## A computational survey of volume per atom, elastic constant C12 and density in crystals that contain lead

The table gives the volume per atom, elastic constant C12 and density of 17 crystals that contain lead, all of which I computed at the PET-MAD-S 1.6 level using UPET.

```
crystal                    volume per atom (Å³)  C12 (GPa)  density (g/cm³)
Li2Pb (antifluorite)                       23.8         22              5.1
ZnPbSe2 (P3m1)                             30.3         26              5.9
CdPbTeS (P3m1)                             34.4         27              5.8
Rb2PbClF6 (Fm-3m)                          21.8         29              4.0
HgPbSeS (P3m1)                             32.8         32              6.6
KNaPbN2 (P-4m2)                            20.9         41              4.7
Al2Pb (CdI2 type)                          21.9         45              6.6
Ag4PbSb2 (R-3m)                            23.1         55              9.0
Pt4Pb7Sb (R3)                              25.5         69             12.7
HgPb2S3 (P-3m1)                            24.8         70              7.9
ZnPb3S4 (R-3m)                             23.8         73              7.1
GaPd3Pb2 (R-3m)                            18.9         75             11.7
Au2Pb (cubic Laves)                        21.8         82             15.2
HfPbO3 (cubic perovskite)                  14.1         97             10.2
CdSiPb (P6_3/mmc)                          23.5        102              8.2
Li2WPbO6 (P4/m)                            12.0        113              6.9
CuPt2Pb (Heusler)                          16.5        161             16.6
```

- A higher elastic constant C12 mostly goes along with a higher density in this set.
- An exception: Li2WPbO6 has a higher elastic constant C12 than Pt4Pb7Sb (113 GPa against 69 GPa), yet its density of 6.9 g/cm³ is lower than the 12.7 g/cm³ of Pt4Pb7Sb.
- At the upper end of the elastic constant C12 values lies CuPt2Pb with 161 GPa. At the lower end lies Li2Pb with 22 GPa.